## Computed electron affinity, ionisation energy and minimum direct gap of films with (11-20) faces that contain sulfur

The table lists the electron affinity, ionisation energy and minimum direct gap of 18 films with (11-20) faces that contain sulfur, calculated at the HSE06@PBE level with GPAW 26.7.0. Structural relaxation preceded the present calculations and was carried out with PBEsol.

```json
[
  {"crystal": "Pb2TeS(11-20)", "crystal structure": "P3m1", "film": "6.5 Å", "electron affinity (eV)": 3.96, "ionisation energy (eV)": 4.90, "minimum direct gap (eV)": 0.94},
  {"crystal": "ZnCdSeS(11-20)", "crystal structure": "P3m1", "film": "4.0 Å", "electron affinity (eV)": 3.26, "ionisation energy (eV)": 6.79, "minimum direct gap (eV)": 3.54},
  {"crystal": "Na3LiS4(11-20)", "crystal structure": "P-6m2", "film": "8.6 Å", "electron affinity (eV)": 2.42, "ionisation energy (eV)": 4.80, "minimum direct gap (eV)": 2.38},
  {"crystal": "GaInS3(11-20)", "crystal structure": "R3c", "film": "12.7 Å", "electron affinity (eV)": 4.85, "ionisation energy (eV)": 7.29, "minimum direct gap (eV)": 2.44},
  {"crystal": "Mg2SeS(11-20)", "crystal structure": "R-3m", "film": "5.6 Å", "electron affinity (eV)": 3.86, "ionisation energy (eV)": 5.21, "minimum direct gap (eV)": 1.35},
  {"crystal": "Al2CS(11-20)", "crystal structure": "P3m1", "film": "8.6 Å", "electron affinity (eV)": 3.02, "ionisation energy (eV)": 5.22, "minimum direct gap (eV)": 2.22},
  {"crystal": "Pb2SeS(11-20)", "crystal structure": "P3m1", "film": "10.1 Å", "electron affinity (eV)": 2.77, "ionisation energy (eV)": 4.75, "minimum direct gap (eV)": 1.98},
  {"crystal": "Rb3Sr3C3S2O7F3(11-20)", "crystal structure": "–", "film": "8 Å, S at the surface", "electron affinity (eV)": 1.89, "ionisation energy (eV)": 6.12, "minimum direct gap (eV)": 4.28},
  {"crystal": "ZnSiCS(11-20)", "crystal structure": "R3m", "film": "9.9 Å", "electron affinity (eV)": 3.61, "ionisation energy (eV)": 5.55, "minimum direct gap (eV)": 2.14},
  {"crystal": "Mg3TeSeS(11-20)", "crystal structure": "P3m1", "film": "4.2 Å", "electron affinity (eV)": 2.91, "ionisation energy (eV)": 6.69, "minimum direct gap (eV)": 3.90},
  {"crystal": "SnPbSeS(11-20)", "crystal structure": "R3m", "film": "4.2 Å", "electron affinity (eV)": 3.20, "ionisation energy (eV)": 5.08, "minimum direct gap (eV)": 2.02},
  {"crystal": "CaMgS2(11-20)", "crystal structure": "R-3m", "film": "3.8 Å", "electron affinity (eV)": 2.17, "ionisation energy (eV)": 5.74, "minimum direct gap (eV)": 3.57},
  {"crystal": "Y2SO2(11-20)", "crystal structure": "P-3m1", "film": "3.8 Å", "electron affinity (eV)": 1.86, "ionisation energy (eV)": 5.72, "minimum direct gap (eV)": 3.97},
  {"crystal": "ZnHgS2(11-20)", "crystal structure": "R3m", "film": "4.0 Å", "electron affinity (eV)": 3.69, "ionisation energy (eV)": 6.57, "minimum direct gap (eV)": 2.88},
  {"crystal": "Pb3TeSeS(11-20)", "crystal structure": "P3m1", "film": "4.3 Å", "electron affinity (eV)": 3.12, "ionisation energy (eV)": 5.19, "minimum direct gap (eV)": 2.09},
  {"crystal": "InTlS2(11-20)", "crystal structure": "R-3m", "film": "3.8 Å", "electron affinity (eV)": 3.86, "ionisation energy (eV)": 6.40, "minimum direct gap (eV)": 2.54},
  {"crystal": "ZnCd2Te2S(11-20)", "crystal structure": "P3m1", "film": "4.3 Å", "electron affinity (eV)": 3.11, "ionisation energy (eV)": 6.03, "minimum direct gap (eV)": 2.92},
  {"crystal": "ZnS(11-20)", "crystal structure": "P6_3mc", "film": "3.8 Å", "electron affinity (eV)": 2.84, "ionisation energy (eV)": 7.04, "minimum direct gap (eV)": 4.19}
]
```

Crystals with a larger minimum direct gap tend to have a higher ionisation energy. This tendency is not without exceptions. Although Y2SO2(11-20) has the larger minimum direct gap (3.97 eV against 2.44 eV for GaInS3(11-20)), its ionisation energy of 5.72 eV is lower than that of GaInS3(11-20), 7.29 eV. For the 4 entries that contain lead, the mean minimum direct gap amounts to 1.76 eV, as against 3.02 eV for the rest.